Survey of volume per atom and density across crystals that contain molybdenum

This table gives the volume per atom and density of 12 crystals that contain molybdenum. The values are results of calculations with PBE+D3(BJ) in GPAW. One column differs in kind. The mean atomic mass follows from the formula and is not a calculated result. Calculations of this kind do not show whether all of these crystals can be made. Some of them exist only on paper.

```
crystal     structure  volume per atom (Å³)  density (g/cm³)  mean atomic mass (u)
ReWMoS6            Cm                  17.0             7.13                    73
Ta2ReMoS8          Cm                  17.6             7.08                    75
VMo2Se3S3        P3m1                  18.1             5.88                    64
Nb3MoSe4S4       P3m1                  19.6             5.79                    68
TiMo3Se8         Pmm2                  19.9             6.74                    81
WMoSe4             Pm                  20.2             8.17                    99
Hf2MoSnS8        P3m1                  20.6             5.57                    69
NbMoSe4        P2_1/m                  20.6             6.78                    84
HfMoSe4          P2/m                  21.2             7.72                    98
MoAsI             R3m                  21.3             7.72                    99
MoSnSe4         P-3m1                  22.0             6.67                    88
TaWMo2Te8          Pm                  24.3             8.98                   131
```

A trend is visible. Crystals with a higher density mostly show a higher mean atomic mass. Not every pair follows this. ReWMoS6 has a density of 7.13 g/cm³, and MoSnSe4 one of 6.67 g/cm³. The mean atomic mass of ReWMoS6 is lower, however, at 73 u compared with 88 u. Density depends on two quantities: mean atomic mass and volume per atom. MoSnSe4 has the heavier atoms. However, they take up more room (22.0 Å³ against 17.0 Å³). This is why MoSnSe4 is less dense than ReWMoS6. Consider the 3 crystals that contain tungsten. Their mean density is 8.09 g/cm³. The remaining crystals average 6.66 g/cm³.